I calculated the density and mean nearest-neighbour distance of 12 crystals of space group P6_3/mmc with MACE-MPA-0. The program used was MACE 0.3.16. The results are collected in the table. The calculations did not produce the mean atomic mass. It was worked out from the formula.

| crystal | mean atomic mass (u) | density (g/cm³) | mean nearest-neighbour distance (Å) |
|---|---|---|---|
| Na2MgSn | 47.25 | 2.846 | 3.10 |
| RbVCl3 | 48.55 | 3.024 | 2.70 |
| Ti3C2 | 33.52 | 4.420 | 2.10 |
| Zr4Al3C6 | 39.84 | 5.315 | 2.18 |
| ScAgO2 | 46.21 | 5.356 | 2.12 |
| Nb2Al | 70.93 | 6.883 | 2.70 |
| PbSbO2 | 90.24 | 7.832 | 2.20 |
| VCu3 | 60.40 | 7.892 | 2.60 |
| HfMnSi | 87.17 | 9.390 | 2.57 |
| GdHgPb | 188.35 | 11.424 | 3.17 |
| VWN2 | 65.70 | 11.622 | 2.11 |
| HfTa3C2 | 124.23 | 14.465 | 2.34 |

Most crystals with a higher density also show a higher mean atomic mass. This does not have to hold for every pair. Comparing VWN2 and PbSbO2 shows an exception. The density is higher for VWN2 (11.622 g/cm³) than for PbSbO2 (7.832 g/cm³). The mean atomic mass, however, is lower for VWN2 (65.70 u) than for PbSbO2 (90.24 u). Density is the mean atomic mass over the volume per atom. For PbSbO2, the mean atomic mass is higher than for VWN2. However, each atom of PbSbO2 occupies 19.1 Å³, while each atom of VWN2 occupies only 9.4 Å³. This extra room makes PbSbO2 the less dense of the two. Likewise, Ti3C2 and Na2MgSn go against the tendency. The density is higher for Ti3C2 (4.420 g/cm³) than for Na2MgSn (2.846 g/cm³). The mean atomic mass of Ti3C2 (33.52 u) is nevertheless lower than that of Na2MgSn (47.25 u). Na2MgSn has the heavier atoms of the two. Even so, it is the less dense crystal. Its volume per atom is 27.6 Å³, against 12.6 Å³ for Ti3C2. Since density is mass per volume, this difference in volume explains the result.